Sheets that contain tungsten: electron affinity and ionisation energy

We calculated the electron affinity and ionisation energy of 10 sheets that contain tungsten with r2SCAN+D3(BJ), using the unnamed plane-wave code. The results are collected in the table.

```
crystal           form  electron affinity (eV)  ionisation energy (eV)
HfW2O8    single layer                     5.0                    9.33
WMoO4         3 layers                     5.5                    6.47
WMo2S6    single layer                     4.4                    6.08
WS2       single layer                     4.0                    5.93
Cu2WS4    single layer                     4.1                    5.86
WMoSe2S2      5 layers                     4.2                    5.20
WSeS          3 layers                     3.9                    5.16
WMoTe2S2      2 layers                     4.1                    5.09
WMoTe4    single layer                     3.8                    4.93
WTeSe         2 layers                     3.6                    4.92
```

The electron affinity ranged from 3.6 eV for WTeSe to 5.5 eV for WMoO4. Crystals with a larger electron affinity mostly had a higher ionisation energy as well, though not in every case.

Comparing WMoSe2S2 with WS2 gave an exception. WMoSe2S2 had a larger electron affinity, 4.2 eV against 4.0 eV, and still an ionisation energy that was lower, 5.20 eV against 5.93 eV. We split the table into the 3 crystals that contain tellurium and the rest. Their mean electron affinities were 3.8 eV and 4.4 eV.